**Table of distance to the site's neighbours, maximum gap near the Fermi level and change in volume per atom for point defects in crystals that contain hafnium**

The table below gives distance to the site's neighbours, maximum gap near the Fermi level and change in volume per atom for 7 point defects in crystals that contain hafnium, all calculated with PBE using GPAW.

| crystal | crystal structure | defect | mean distance to neighbours (Å) | max. gap near the Fermi level (eV) | change in volume (%) |
|---|---|---|---|---|---|
| Hf3N4 | I-43d | S-doped, cell of 28 atoms | 2.56 | 1.069 | 4.22 |
| HfSnS4 | Imma | Br-doped, cell of 24 atoms | 2.92 | 0.396 | 2.78 |
| HfSn3S8 | R-3m | 12.5% Cl | 2.82 | 0.734 | 3.42 |
| HfSiC2 | P3m1 | 5.56% P | 2.37 | 0.724 | 3.02 |
| HfSi3O8 | P2/m | 12.5% N | 2.01 | 0.829 | 1.15 |
| HfTi3O8 | Cmmm | V-doped, cell of 24 atoms | 1.96 | 1.244 | -0.64 |
| HfO2 | P2_1/c | 25% Ta | 2.12 | 3.253 | -1.52 |

The largest maximum gap near the Fermi level in the table belongs to HfO2 with 25% Ta (3.253 eV), the smallest to Br-doped HfSnS4 (0.396 eV). On the whole, maximum gap near the Fermi level falls as distance to the site's neighbours rises in this table, with some exceptions. One case against the trend: for S-doped Hf3N4 the distance to the site's neighbours is 2.56 Å and the maximum gap near the Fermi level is 1.069 eV, for HfSiC2 with 5.56% P the distance to the site's neighbours is 2.37 Å and the maximum gap near the Fermi level is 0.724 eV. The larger distance to the site's neighbours here comes with the larger maximum gap near the Fermi level. Averaged over the 3 crystals that contain oxygen, the maximum gap near the Fermi level is 1.775 eV, against 0.731 eV for the rest.